Table of net spin moments per atom for crystals that contain manganese

This entry collects net spin moments per atom for 16 crystals that contain manganese. The values come from r2SCAN calculations carried out in the unnamed code. These calculations start from structures that had already been relaxed with PBE. No calculation is needed for the mean atomic mass, which is determined by the formula.

\begin{tabular}{lrrr}
\hline
crystal & structure & net moment per atom (μB) & mean atomic mass (u) \\
\hline
MnCo3 & P4/mmm & 0.000 & 57.93 \\
Mn3SnO & R-3m & 0.000 & 59.90 \\
MnO & R-3m & 0.000 & 35.47 \\
Mn2PBr & Cm & 0.000 & 55.19 \\
BaMnPbAs & Imm2 & 0.001 & 118.60 \\
Ti2MnCo & P4/mmm & 0.060 & 52.40 \\
K4MnPtF12 & R-3m & 0.167 & 35.24 \\
Hf2Ta3MnSb2 & Pm & 0.189 & 149.79 \\
Ca4Mn2Al2O11 & P4/mmm & 0.316 & 26.32 \\
NaLiMgMn3O8 & R3m & 0.643 & 24.79 \\
MnAl2Ni & P4/mmm & 0.673 & 41.90 \\
Mn2FeCo3Ni6 & Pmm2 & 1.644 & 57.89 \\
MnFeCoNi2 & Pc & 1.924 & 57.42 \\
MnFeCoNi2 & Pm & 1.931 & 57.42 \\
Mn6InAuC2 & P4/mmm & 1.968 & 66.54 \\
MnFe3CoNi3 & P-4m2 & 1.981 & 57.19 \\
\hline
\end{tabular}

The 4 crystals that contain iron have a mean net spin moment per atom of 1.870 μB. For the remainder the mean is 0.335 μB. Knowing the net spin moment per atom of a crystal in this set gives little indication of its mean atomic mass.